## Densities for crystals of space group P6_3/mmc

This table holds calculated densities for 10 crystals of space group P6_3/mmc. The calculations used PBE as implemented in VASP. The mean atomic mass requires no calculation beyond the formula.

```
crystal,density (g/cm³),mean atomic mass (u)
SrMgP,3.1,47.6
Sb3S,6.6,99.3
RbNaP3,2.5,40.3
Ga3H,5.5,52.5
Mg5O,2.1,22.9
Mg7Te,2.6,37.2
CaSnSe,4.6,79.3
PbO,8.9,111.6
Ti2W,9.2,93.2
Ir2As,16.8,153.1
```

Where the mean atomic mass is higher, the density is usually higher too. Compare Sb3S and Ti2W: mean atomic mass 99.3 u against 93.2 u, density 6.6 g/cm³ against 9.2 g/cm³. Despite the higher mean atomic mass, Sb3S has the lower density. The heavier atoms of Sb3S are outweighed by the room they take up, 25.05 Å³ per atom against 16.80 Å³ for Ti2W. That is why Sb3S is less dense. Mean density: 2.6 g/cm³ for the 3 crystals that contain magnesium, 7.7 g/cm³ for the rest. Ir2As has the highest density in the table (16.8 g/cm³), and Mg5O has the lowest density (2.1 g/cm³).